Point defects in crystals that contain aluminium: calculated maximum shift of a host atom and defect formation energy

The table below lists the maximum shift of a host atom and defect formation energy of 12 point defects in crystals that contain aluminium. All values were calculated with PET-OMat-S in UPET.

```
crystal	crystal structure	defect	max. shift of a host atom (Å)	defect formation energy (eV)
AlIn2N3	P3m1	Al vacancy (site 2 of 2), cell of 35 atoms	0.668	7.3
Zn2Al3GaO8	R-3m	Zn-on-Al antisite, cell of 28 atoms	0.121	5.7
YAl2InN4	P3m1	In interstitial, +3% biaxial strain in the (0001) plane, cell of 33 atoms	2.211	4.1
GaAlN2	P3m1	N vacancy (site 6 of 6), cell of 47 atoms	0.106	3.1
LiAl2Rh	I4/mmm	Rh vacancy, +2% biaxial strain in the (001) plane, cell of 31 atoms	0.039	2.9
AlB3As2P2	R3m	Al-on-As antisite (3-fold site), cell of 32 atoms	0.050	2.3
Al5As4P	R3m	As-on-Al antisite (site 2 of 5), cell of 40 atoms	0.128	2.1
Al2PtIr	P4/mmm	Ir-on-Al antisite, cell of 32 atoms	0.184	2.1
Sr2AlGa3Au4	P-4m2	Ga interstitial, cell of 31 atoms	2.354	1.1
AlGaS3	Cm	Al interstitial, cell of 31 atoms	2.100	0.7
YAlSi	Cmcm	Y-on-Al antisite, cell of 36 atoms	0.093	0.7
Al7Ga	Cmmm	Al vacancy (next to 11 Al and 1 Ga), cell of 31 atoms	0.103	0.5
```

Knowing the maximum shift of a host atom of a crystal in this table does not allow a reliable guess at its defect formation energy. Among these crystals, the maximum shift of a host atom is largest for the Ga interstitial in Sr2AlGa3Au4 and smallest for the Rh vacancy in LiAl2Rh, with values of 2.354 Å and 0.039 Å respectively.

The defect energies below are for neutral defects, with atoms exchanged with the pure elements.